Results for crystals that contain gold: formation energy, mean nearest-neighbour distance and density

The table lists the formation energy, mean nearest-neighbour distance and density of 9 crystals that contain gold. All values were calculated with PET-OMAD-S in UPET 0.3.1.

| crystal | structure | formation energy (eV/atom) | mean nearest-neighbour distance (Å) | density (g/cm³) |
|---|---|---|---|---|
| LiAuB2C2 | Imm2 | 0.09 | 1.82 | 7.184 |
| Nb3Au2TeS6 | P-62m | -0.86 | 2.43 | 7.373 |
| AuBiS2 | P3m1 | 0.01 | 2.57 | 7.460 |
| LaAl3Au | I4mm | -0.61 | 2.67 | 6.818 |
| CuAuSnBi | P3m1 | -0.06 | 2.69 | 11.275 |
| CuAu3 | P4/mmm | -0.03 | 2.71 | 17.449 |
| Sc3AuRh2 | P-3m1 | -0.90 | 2.76 | 8.736 |
| AgAu4 | Immm | -0.02 | 2.85 | 17.628 |
| K2Au3 | Immm | -0.24 | 2.97 | 8.443 |

AgAu4 has the highest density of the table, 17.628 g/cm³. LaAl3Au has the lowest, 6.818 g/cm³. Crystals with a larger mean nearest-neighbour distance mostly have a higher density as well. An exception appears with K2Au3 and CuAu3. With 2.97 Å, K2Au3 has the larger mean nearest-neighbour distance, while CuAu3 has 2.71 Å. The density of K2Au3, 8.443 g/cm³, is lower than the 17.449 g/cm³ of CuAu3. LaAl3Au and CuAuSnBi have nearly the same mean nearest-neighbour distance, 2.67 Å and 2.69 Å. Their densities differ clearly, 6.818 g/cm³ against 11.275 g/cm³.